# Longitudinal speed of sound, volume per atom and Poisson's ratio of crystals of two elements

For 6 crystals of two elements I calculated the longitudinal speed of sound, volume per atom and Poisson's ratio with PBEsol+U, using SIESTA. The results are in the table below.

| crystal | structure | longitudinal speed of sound (km/s) | volume per atom (Å³) | Poisson's ratio |
|---|---|---|---|---|
| NiO | rock salt | 7.2 | 9.2 | 0.2918 |
| ZnO | rock salt | 5.9 | 9.6 | 0.3280 |
| MnF2 | P4_2/mnm | 5.9 | 13.2 | 0.3649 |
| NiO | R-3m | 7.5 | 9.1 | 0.2798 |
| SnO | rock salt | 4.6 | 16.2 | 0.3707 |
| MgO | rock salt | 9.5 | 9.5 | 0.1622 |

The largest volume per atom in the table belongs to SnO (16.2 Å³), the smallest to NiO (R-3m) (9.1 Å³). Where the Poisson's ratio is higher, the volume per atom is usually larger too. NiO (rock salt) does not fit the trend. Compared with MgO, its Poisson's ratio is higher (0.2918 against 0.1622), while its volume per atom is smaller (9.2 Å³ against 9.5 Å³). With almost equal Poisson's ratios, 0.3649 for MnF2 and 0.3707 for SnO, the two still differ clearly in volume per atom: 13.2 Å³ against 16.2 Å³.